Here the calculated electron affinity, minimum direct gap and ionisation energy are shown for 8 single layers that contain selenium. The values come from rSCAN calculations carried out in GPAW. The calculations start from structures that were relaxed earlier with r2SCAN.

```json
[
  {"crystal": "Ga3TeSeS", "electron affinity (eV)": 3.783, "minimum direct gap (eV)": 2.177, "ionisation energy (eV)": 5.94},
  {"crystal": "Al3TeSeS", "electron affinity (eV)": 3.810, "minimum direct gap (eV)": 2.136, "ionisation energy (eV)": 5.93},
  {"crystal": "In3TeSeS", "electron affinity (eV)": 4.265, "minimum direct gap (eV)": 1.919, "ionisation energy (eV)": 6.09},
  {"crystal": "PtSnSe2S2", "electron affinity (eV)": 4.896, "minimum direct gap (eV)": 1.725, "ionisation energy (eV)": 6.36},
  {"crystal": "Hf3TeSeS4", "electron affinity (eV)": 4.980, "minimum direct gap (eV)": 1.705, "ionisation energy (eV)": 6.13},
  {"crystal": "Zr3TeSeS4", "electron affinity (eV)": 5.179, "minimum direct gap (eV)": 1.497, "ionisation energy (eV)": 6.21},
  {"crystal": "HfTeSe", "electron affinity (eV)": 4.752, "minimum direct gap (eV)": 1.001, "ionisation energy (eV)": 5.04},
  {"crystal": "Zr2Se3S", "electron affinity (eV)": 5.225, "minimum direct gap (eV)": 0.984, "ionisation energy (eV)": 6.14}
]
```

The minimum direct gap ranges from 0.984 eV for Zr2Se3S to 2.177 eV for Ga3TeSeS. The minimum direct gap mostly runs against the electron affinity, so that a larger electron affinity tends to come with a smaller minimum direct gap. This does not hold for Hf3TeSeS4 and HfTeSe. Although Hf3TeSeS4 has the larger electron affinity of the two (4.980 eV against 4.752 eV), its minimum direct gap is larger, at 1.705 eV against 1.001 eV. Although Zr3TeSeS4 and Zr2Se3S are close in electron affinity (5.179 eV and 5.225 eV), their minimum direct gap is clearly not the same, at 1.497 eV for Zr3TeSeS4 and 0.984 eV for Zr2Se3S.